# Calculated substitution energy, change in volume per atom and distance to the site's neighbours of point defects in crystals that contain selenium

For 7 point defects in crystals that contain selenium, the substitution energy, change in volume per atom and distance to the site's neighbours given here were calculated with r2SCAN+D3(BJ), using the unnamed code.

```
crystal     crystal structure                      defect  substitution energy (eV)  change in volume (%)  mean distance to neighbours (Å)
SnSe2               CdI2 type  Ca-doped, cell of 27 atoms                     -0.94                  -1.7                             2.86
TiMoSe2S2                P3m1  Cl-doped, cell of 24 atoms                     -0.61                   0.2                             2.51
ZrSn3Se8                 P2/m  Al-doped, cell of 36 atoms                     -0.37                  -2.4                             2.60
AlSe                   P6_3mc  Br-doped, cell of 48 atoms                      1.29                  -0.2                             2.65
Ga3InTeSe3               P3m1  Sb-doped, cell of 32 atoms                      1.67                   0.2                             2.59
Ga8Se5S3                 P3m1  Ge-doped, cell of 48 atoms                      2.08                   0.4                             2.47
WSe2                 P6_3/mmc   C-doped, cell of 24 atoms                      3.11                  -0.8                             2.02
```

Taken as a whole, the data suggest that a higher substitution energy is usually accompanied by a smaller distance to the site's neighbours. The tendency does not hold for Br-doped AlSe and Cl-doped TiMoSe2S2. With a substitution energy of 1.29 eV, Br-doped AlSe exceeds Cl-doped TiMoSe2S2 (-0.61 eV) in this respect, but its distance to the site's neighbours of 2.65 Å is larger than that of Cl-doped TiMoSe2S2, which is 2.51 Å. Among the crystals listed, Ca-doped SnSe2 has the largest distance to the site's neighbours, at 2.86 Å, and C-doped WSe2 the smallest, at 2.02 Å.

Only neutral defects are treated, and the energies assume that atoms are exchanged with the pure elements.